Fermi velocities of crystals of space group P3m1 that contain phosphorus

SIESTA calculations with PBEsol give the Fermi velocities of the 8 crystals of space group P3m1 that contain phosphorus listed here. Mean atomic masses are taken from the formulas rather than computed.

| crystal | mean Fermi velocity (×10⁵ m/s) | mean atomic mass (u) |
|---|---|---|
| GaAuAsP | 5.9 | 93.15 |
| MnWAsP | 3.3 | 86.17 |
| TaNbP2 | 2.1 | 83.95 |
| HfMoPC | 3.2 | 79.36 |
| MnMoAsP | 3.1 | 64.20 |
| AlSbAsP | 5.1 | 63.66 |
| AlBSbP | 8.7 | 47.63 |
| ZnSiP2 | 3.7 | 38.85 |

Sorting by mean atomic mass reveals no consistent pattern in the Fermi velocity. The Fermi velocity ranges from 2.1 ×10⁵ m/s for TaNbP2 to 8.7 ×10⁵ m/s for AlBSbP.

Some of these crystals exist only on paper, and calculations of this kind do not show whether all can be made.